# Computed effective hole mass, band gap and effective electron mass across crystals that contain lanthanum

This table gives the effective hole mass, band gap and effective electron mass of 8 crystals that contain lanthanum as calculated with LDA in CP2K. Lattice and atomic positions were taken from an earlier relaxation carried out with PBEsol.

| crystal | structure | hole mass (mₑ) | band gap (eV) | electron mass (mₑ) |
|---|---|---|---|---|
| LaP3O8 | Cm | 1.700 | 4.311 | 1.465 |
| LaSc2AlO6 | R3 | 1.981 | 4.089 | 1.069 |
| LaY3O6 | Cm | 0.991 | 3.939 | 0.928 |
| LaAlO3 | Imma | 1.559 | 3.598 | 0.510 |
| LaYSc2O6 | P4/mmm | 0.701 | 2.437 | 0.483 |
| LaYScBiO6 | Pm | 2.246 | 1.810 | 0.994 |
| NaLaZn2Cd2P4 | Pm | 0.225 | 0.580 | 0.224 |
| LaSc5GaN7 | Cm | 0.779 | 0.316 | 0.281 |

Crystals with a larger effective electron mass tend to have a larger effective hole mass as well. LaP3O8 and LaYScBiO6 go against this tendency: LaP3O8 has the larger effective electron mass (1.465 mₑ against 0.994 mₑ), yet its effective hole mass is smaller, 1.700 mₑ against 2.246 mₑ.